The table lists 10 films that contain tantalum together with their mean nearest-neighbour distance and surface energy. All values were calculated with PET-OMAD-S in UPET.

| crystal | crystal structure | film | mean nearest-neighbour distance (Å) | surface energy (J/m²) |
|---|---|---|---|---|
| TaW(110) | Cmme | 9.2 Å | 2.639 | 3.24 |
| TaRu3(111) | Cu3Au type | 8.9 Å | 2.628 | 2.54 |
| TiTaSi2(010) | P-6m2 | 4.4 Å | 2.577 | 1.98 |
| TiTaSi2Ge2(100) | C2 | 8.6 Å | 2.570 | 1.82 |
| TaCu(10-10) | R-3m | 4.8 Å | 2.553 | 1.96 |
| TaSi2(0001) | P6_422 | 8.8 Å | 2.552 | 2.27 |
| TaS(11-20) | WC type | 8.2 Å | 2.464 | 1.32 |
| ZrTaC2(110) | P4/mmm | 6.9 Å | 2.217 | 1.73 |
| TiTa2C3(010) | Immm | 8.9 Å | 2.127 | 1.76 |
| TaNbO5(010) | P2_1/m | 9.6 Å | 1.883 | 0.81 |

The mean nearest-neighbour distance and the surface energy go roughly hand in hand here. A larger mean nearest-neighbour distance generally comes with a higher surface energy. TiTaSi2Ge2(100) and TaSi2(0001) run against this tendency. Although TiTaSi2Ge2(100) has the larger mean nearest-neighbour distance (2.570 Å, compared with 2.552 Å for TaSi2(0001)), its surface energy of 1.82 J/m² is lower than the 2.27 J/m² of TaSi2(0001). Likewise, TaS(11-20) does not follow the tendency when set beside TiTa2C3(010). Its mean nearest-neighbour distance of 2.464 Å is larger than the 2.127 Å of TiTa2C3(010). Its surface energy of 1.32 J/m² is nevertheless lower than the 1.76 J/m² of TiTa2C3(010). Of all the crystals, TaW(110) has the highest surface energy, with 3.24 J/m². At the other end stands TaNbO5(010), with 0.81 J/m².